Crystals that contain nickel: maximum zone-centre phonon frequency without LO shift, Young's modulus and formation energy

We look at 6 crystals that contain nickel. Their maximum zone-centre phonon frequency without LO shift, Young's modulus and formation energy were calculated with PBE. The code was VASP.

| crystal | structure | max. phonon at Γ, no LO shift (cm⁻¹) | Young's modulus (GPa) | formation energy (eV/atom) |
|---|---|---|---|---|
| NiCuIrRu | Pmm2 | 239.4 | 285.8 | 0.070 |
| InNi4Sb | P-6m2 | 245.5 | 88.6 | −0.096 |
| FeNi3 | Cu3Au type | 269.1 | 248.6 | −0.086 |
| Ti2InNi2P | R3m | 318.8 | 166.8 | −0.532 |
| NiRuSi2 | P4/mmm | 427.5 | 190.3 | −0.445 |
| Na2NiO2 | I4/mmm | 794.5 | 22.1 | −1.142 |

- Compare maximum zone-centre phonon frequency without LO shift and formation energy. In most cases, the crystal with the higher maximum zone-centre phonon frequency without LO shift has the lower formation energy.
- The tendency does not hold for FeNi3 and InNi4Sb. The maximum zone-centre phonon frequency without LO shift is 269.1 cm⁻¹ for FeNi3 and 245.5 cm⁻¹ for InNi4Sb. The formation energy is −0.086 eV/atom for FeNi3 and −0.096 eV/atom for InNi4Sb, so higher for FeNi3.
- The highest formation energy in the table belongs to NiCuIrRu. The lowest belongs to Na2NiO2.